Point defects in crystals that contain chlorine: distance to the site's neighbours and substitution energy

The distance to the site's neighbours and substitution energy shown for these 11 point defects in crystals that contain chlorine come from SevenNet-l3i5+D3(BJ) calculations run in SevenNet.

```
crystal,crystal structure,defect,mean distance to neighbours (Å),substitution energy (eV)
LaClO,P4/nmm,"N-doped, cell of 24 atoms",2.3759,5.20
YClO,P4/nmm,"N-doped, cell of 24 atoms",2.2401,5.17
AlClO,Pmmn,"N-doped, cell of 24 atoms",1.8673,4.63
Li6BrCl5,P2/m,"Te-doped, cell of 24 atoms",2.7138,4.11
Cs4ZnCl6,Im-3m,"S-doped, cell of 33 atoms",2.3014,2.72
CaCl2,R-3m,"S-doped, cell of 48 atoms",2.6676,2.60
ZnCl2,P4_2/nmc,"Sb-doped, cell of 24 atoms",2.6633,1.99
HfTiCl8,P2,"S-doped, cell of 30 atoms",2.3905,1.76
Cu2BrCl,P4_2cm,"Ag-doped, cell of 32 atoms",2.4738,0.05
LiBiCl6,R-3,"Na-doped, cell of 32 atoms",2.7679,-0.09
K2NaCl3,P-3m1,"Ba-doped, cell of 24 atoms",3.0592,-1.54
```

N-doped LaClO has the highest substitution energy in the table (5.20 eV). The lowest belongs to Ba-doped K2NaCl3 (-1.54 eV). A larger distance to the site's neighbours mostly goes with a lower substitution energy. Compared with S-doped HfTiCl8, Te-doped Li6BrCl5 has the larger distance to the site's neighbours (2.7138 Å against 2.3905 Å) and still the higher substitution energy (4.11 eV against 1.76 eV). For the 3 crystals that contain oxygen, the mean substitution energy comes to 5.00 eV. For the others it comes to 1.45 eV. A near match in distance to the site's neighbours (2.3759 Å for N-doped LaClO, 2.3905 Å for S-doped HfTiCl8) comes with a clear gap in substitution energy (5.20 eV against 1.76 eV).

All defects are treated as neutral. Their energies refer to atoms exchanged with the pure elements.